The following table gives the density of states near the Fermi level and mean nearest-neighbour distance of 13 crystals of space group Pmm2 that contain silver. Every value in it was calculated with PBEsol in GPAW.

| crystal | DOS within 0.2 eV of the Fermi level (states/eV per atom) | mean nearest-neighbour distance (Å) |
|---|---|---|
| AgAu2Sn | 0.28 | 2.91 |
| Sc2TaNbAg4 | 1.14 | 2.88 |
| Ag2AuIr | 0.69 | 2.77 |
| Cu3Ag3SnSb | 0.22 | 2.76 |
| Cu3Ag3Sn2 | 0.27 | 2.74 |
| Ag2AuRu | 0.72 | 2.71 |
| CuAgPdSn | 0.33 | 2.70 |
| Cu3Ag3GeSn | 0.26 | 2.68 |
| Cu3Ag3SnP | 0.24 | 2.65 |
| Co2AgSn | 1.32 | 2.65 |
| Al5NiAg2 | 0.36 | 2.58 |
| AgAsPI | 0.37 | 2.56 |
| Nb3AlAgMo3 | 1.05 | 2.55 |

Of the crystals in the table, AgAu2Sn has the largest mean nearest-neighbour distance (2.91 Å) and Nb3AlAgMo3 the smallest (2.55 Å). Knowing the mean nearest-neighbour distance of a crystal in this table tells us little about its density of states near the Fermi level.

Whether all of these crystals can actually be made is not something these calculations reveal, and some are known only on paper.